For 10 point defects in crystals that contain titanium, we calculated the density of states near the Fermi level and change in volume per atom with PBEsol, using VASP. The results are collected in the table that follows.

```
crystal     crystal structure                                                               defect  DOS within 0.4 eV of the Fermi level (states/eV per atom)  change in volume (%)
Ti2TaAlC2              P6_3mc                                                               25% Nb                                                       0.33                  0.09
Ti3InC                  Pm-3m                                                             12.5% Mg                                                       0.69                  0.13
TiAl6Mo                P4/mmm  Sc-doped, −1.2% biaxial strain in the (001) plane, cell of 32 atoms                                                       0.34                  0.76
ZrTi3Si3Ge                 Pm                    8.33% Sb, +2.4% biaxial strain in the (001) plane                                                       0.49                  1.12
Ti2Mo5                   Fmmm                                                               10% Ta                                                       0.90                  1.24
Ti2Cu                  I4/mmm                                           Ag-doped, cell of 27 atoms                                                       0.78                  1.42
TiNbAl10                 P312                                           Sn-doped, cell of 36 atoms                                                       0.58                  1.47
TiMoN2                    P-6                                                             16.7% Hf                                                       0.19                  2.01
TiTa3C4                  C2/m                                                                25% S                                                       0.40                 11.08
TiTa5C6                  Cmmm                                                             16.7% Ge                                                       0.33                 25.69
```

No crystal here exceeds Ti2Mo5 with 10% Ta in density of states near the Fermi level, which reaches 0.90 states/eV per atom, and none falls below TiMoN2 with 16.7% Hf, at 0.19 states/eV per atom. There is no evident pattern connecting the density of states near the Fermi level with the change in volume per atom among these crystals. If we separate the 3 crystals that contain tantalum from the rest, the mean density of states near the Fermi level comes to 0.35 states/eV per atom for that group and 0.57 states/eV per atom for the others.